**Calculated band gap, surface energy and ionisation energy for films that contain tin**

Listed below are 18 films that contain tin together with their band gap, surface energy and ionisation energy, each obtained from a PBE calculation in VASP.

```
crystal             crystal structure    film  band gap (eV)  surface energy (J/m²)  ionisation energy (eV)
HfSnO4(010)                      Cmmm  10.3 Å            1.2                   1.21                    6.97
SnS2(110)                       I-42d  15.2 Å            1.4                   0.49                    6.57
Sr2TiSnO6(100)                 P4/mbm   8.5 Å            2.1                   0.95                    6.07
SnF2(001)                    P4_12_12   8.5 Å            3.9                   0.03                    5.91
Na4SnS4(001)                  P-42_1c  10.5 Å            2.1                   0.35                    5.88
Cs2SnI6(111)                    Fm-3m  20.9 Å            0.4                   0.04                    5.70
Cs2SnI4Br2(101)                I4/mmm  20.5 Å            0.6                   0.04                    5.68
MgSnP2(110)                     I-42d   4.2 Å            1.5                   0.56                    5.68
ZrSnSe4(110)                     Imma   5.4 Å            0.7                   0.22                    5.64
MgSnAs2(11-20)                    R3m   8.7 Å            0.6                   0.46                    5.08
Sn2PbS3(10-10)                  P-3m1   7.2 Å            0.6                   0.23                    4.91
SnPbO2(110)                      Imma   3.9 Å            1.5                   0.32                    4.91
Ge2SnTeSe2(11-20)                P3m1   8.3 Å            0.8                   0.19                    4.84
SnPb4Te2Se3(11-20)                R3m   4.5 Å            1.3                   0.16                    4.80
GeSn4C3(11-20)                   P3m1   7.5 Å            0.3                   0.80                    4.57
SnPbTeS(11-20)                    R3m  11.0 Å            0.5                   0.28                    4.43
GeSn2C(11-20)                     R3m   7.9 Å            0.2                   0.51                    4.21
SnTe(001)                   rock salt  19.2 Å            0.4                   0.13                    4.17
```

There is a general tendency for the ionisation energy to be higher where the band gap is larger, although the pattern is not strict. SnPb4Te2Se3(11-20) and Cs2SnI6(111) illustrate an exception: the band gap of SnPb4Te2Se3(11-20) (1.3 eV) is larger than that of Cs2SnI6(111) (0.4 eV), but the ionisation energy of SnPb4Te2Se3(11-20) (4.80 eV) is lower than that of Cs2SnI6(111) (5.70 eV). Another exception is found in Na4SnS4(001) and HfSnO4(010). Although Na4SnS4(001) has the larger band gap, at 2.1 eV compared with 1.2 eV, its ionisation energy is lower, being 5.88 eV against 6.97 eV for HfSnO4(010). In terms of ionisation energy, HfSnO4(010) (6.97 eV) and SnTe(001) (4.17 eV) mark the two ends of the range. The 4 crystals that contain tellurium have a mean ionisation energy of 4.56 eV, against 5.56 eV for the rest.